Calculated work function, net spin moment per atom and density of states near the Fermi level of films with (100) faces

Take 12 films with (100) faces. Their work function, net spin moment per atom and density of states near the Fermi level, as listed below, were obtained from r2SCAN calculations in the unnamed plane-wave code. The geometries were fixed in advance. They had been relaxed with PBEsol.

```json
[
  {"crystal": "Fe2Ni(100)", "crystal structure": "C2/m", "film": "6.1 Å", "work function (eV)": 4.9, "net moment per atom (μB)": 2.14, "DOS within 0.2 eV of the Fermi level (states/eV per atom)": 0.77},
  {"crystal": "FeCoNi(100)", "crystal structure": "I4mm", "film": "6.1 Å", "work function (eV)": 4.3, "net moment per atom (μB)": 1.86, "DOS within 0.2 eV of the Fermi level (states/eV per atom)": 0.76},
  {"crystal": "FeNi(100)", "crystal structure": "C2/m", "film": "12.2 Å", "work function (eV)": 4.9, "net moment per atom (μB)": 1.75, "DOS within 0.2 eV of the Fermi level (states/eV per atom)": 0.79},
  {"crystal": "FeCo2Ni2(100)", "crystal structure": "C2/m", "film": "14.2 Å", "work function (eV)": 4.6, "net moment per atom (μB)": 1.59, "DOS within 0.2 eV of the Fermi level (states/eV per atom)": 0.91},
  {"crystal": "Mn2PtRuP2(100)", "crystal structure": "Pmn2_1", "film": "7.3 Å", "work function (eV)": 4.8, "net moment per atom (μB)": 1.20, "DOS within 0.2 eV of the Fermi level (states/eV per atom)": 0.56},
  {"crystal": "MnGaNi2(100)", "crystal structure": "I4/mmm", "film": "7.5 Å", "work function (eV)": 4.5, "net moment per atom (μB)": 1.19, "DOS within 0.2 eV of the Fermi level (states/eV per atom)": 0.56},
  {"crystal": "YMnAl(100)", "crystal structure": "P4/nmm", "film": "10.5 Å", "work function (eV)": 3.6, "net moment per atom (μB)": 1.04, "DOS within 0.2 eV of the Fermi level (states/eV per atom)": 0.74},
  {"crystal": "VMnO4(100)", "crystal structure": "Cmmm", "film": "12.6 Å", "work function (eV)": 6.6, "net moment per atom (μB)": 0.67, "DOS within 0.2 eV of the Fermi level (states/eV per atom)": 0.25},
  {"crystal": "CoCu2(100)", "crystal structure": "C2/m", "film": "18.4 Å", "work function (eV)": 4.9, "net moment per atom (μB)": 0.59, "DOS within 0.2 eV of the Fermi level (states/eV per atom)": 0.60},
  {"crystal": "V2SeO3(100)", "crystal structure": "–", "film": "9 Å, Se at the surface", "work function (eV)": 5.4, "net moment per atom (μB)": 0.39, "DOS within 0.2 eV of the Fermi level (states/eV per atom)": 0.31},
  {"crystal": "VO2(100)", "crystal structure": "P4_2/mnm", "film": "9.1 Å", "work function (eV)": 6.0, "net moment per atom (μB)": 0.33, "DOS within 0.2 eV of the Fermi level (states/eV per atom)": 0.32},
  {"crystal": "TiVO4(100)", "crystal structure": "P-42_1m", "film": "4.6 Å", "work function (eV)": 5.5, "net moment per atom (μB)": 0.17, "DOS within 0.2 eV of the Fermi level (states/eV per atom)": 0.25}
]
```

In the table, Fe2Ni(100) has the largest net spin moment per atom. That value is 2.14 μB. At the other end sits TiVO4(100), with 0.17 μB. Now compare the density of states near the Fermi level with the net spin moment per atom. Crystals whose density of states near the Fermi level is higher mostly have a larger net spin moment per atom too. This is a tendency, not a strict rule. Not every pair follows this. For VO2(100), the density of states near the Fermi level is 0.32 states/eV per atom, above the 0.25 states/eV per atom of VMnO4(100). But the net spin moment per atom of VO2(100) is 0.33 μB, which is smaller than the 0.67 μB of VMnO4(100).